The following table gives the gap between filled and empty levels and maximum atomic spin moment for 7 point defects in crystals that contain yttrium. The values are results of HSE06 calculations run in VASP. The geometries were not optimized with the present method. They had been relaxed with PBEsol in advance.

| crystal | crystal structure | defect | gap between filled and empty levels (eV) | max. spin moment of an atom (μB) |
|---|---|---|---|---|
| Cs2YAgCl6 | Fm-3m | Ce-doped, cell of 40 atoms | 4.691 | 1.0 |
| YScSi2O7 | C2 | 14.3% N | 3.098 | 0.6 |
| YScTa2O8 | P2 | W-doped, cell of 24 atoms | 1.633 | 0.8 |
| YAl5N6 | P3m1 | Pb-doped, cell of 36 atoms | 1.041 | 0.2 |
| LaYAl2O6 | R32 | Hf-doped, cell of 40 atoms | 0.345 | 0.6 |
| YScGa4N6 | Cm | 8.33% Zn | 0.321 | 0.3 |
| LaYO3 | P3m1 | 16.7% Ca | 0.151 | 0.1 |

- The maximum atomic spin moment ranges from 0.1 μB for LaYO3 with 16.7% Ca to 1.0 μB for Ce-doped Cs2YAgCl6.
- Crystals with a larger gap between filled and empty levels tend to have a larger maximum atomic spin moment as well, although the relation is not strict.
- Against this tendency, YScSi2O7 with 14.3% N has a larger gap between filled and empty levels than W-doped YScTa2O8 (3.098 eV and 1.633 eV) but a smaller maximum atomic spin moment (0.6 μB and 0.8 μB).